### Worked example: band gap and birefringence of crystals of three elements

The table below lists the band gap and birefringence of 10 crystals of three elements, all calculated with LDA in VASP. The crystal structures had been relaxed with r2SCAN before these calculations.

| crystal | band gap (eV) | birefringence, extraordinary less ordinary index |
|---|---|---|
| CdCN2 (R-3m) | 2.2 | 0.7298 |
| YCuO2 (R-3m) | 2.7 | −0.1111 |
| SiC2N4 (Pn-3m) | 4.2 | 0.0000 |
| ZrSiO4 (I4_1/amd) | 4.6 | 0.0512 |
| HfSiS4 (I4_1/amd) | 1.6 | 0.2402 |
| AgPN2 (I-42d) | 1.9 | −0.0667 |
| HfGeO4 (I4_1/amd) | 4.2 | 0.1100 |
| HfNiGe (half-Heusler) | 0.6 | 0.0000 |
| LiTaO3 (R3c) | 3.8 | 0.0179 |
| ScIn3O6 (R3) | 2.1 | −0.0671 |

For these crystals, the band gap and the birefringence appear to vary independently of each other.